Below are calculated values of longitudinal speed of sound, elastic constant C12 and formation energy for 11 crystals that contain indium. All calculations used r2SCAN in the unnamed code.

| crystal | structure | longitudinal speed of sound (km/s) | C12 (GPa) | formation energy (eV/atom) |
|---|---|---|---|---|
| InSb | zinc blende | 3.60 | 32.8 | −0.2436 |
| GaInSb2 | P-4m2 | 3.86 | 19.3 | −0.2205 |
| InCuSe2 | P-4m2 | 4.04 | 32.8 | −0.5553 |
| Ga2InSbAs2 | P3m1 | 4.37 | 36.6 | −0.2736 |
| AlInAs2 | P-4m2 | 4.90 | 27.6 | −0.5008 |
| InP | zinc blende | 4.93 | 53.5 | −0.3763 |
| ZnIn2O4 | spinel | 6.02 | 123.5 | −1.7557 |
| GaInO3 | R-3 | 6.68 | 168.7 | −1.9264 |
| YInN2 | P4/mmm | 6.74 | 73.7 | −0.9115 |
| ScAl2In3N6 | P31m | 6.87 | 124.4 | −0.8368 |
| Al2InCuO4 | P-6m2 | 7.28 | 87.9 | −2.3385 |

Sorting by longitudinal speed of sound shows a tendency: a higher longitudinal speed of sound is usually paired with a lower formation energy. One exception is InP against InCuSe2: InP has the higher longitudinal speed of sound (4.93 km/s against 4.04 km/s), yet its formation energy is higher (−0.3763 eV/atom against −0.5553 eV/atom). Of all entries, GaInSb2 has the highest formation energy (−0.2205 eV/atom). The lowest belongs to Al2InCuO4 (−2.3385 eV/atom). Averaged over the 3 crystals that contain oxygen, the formation energy is −2.0069 eV/atom. Over the remaining crystals it is −0.4898 eV/atom.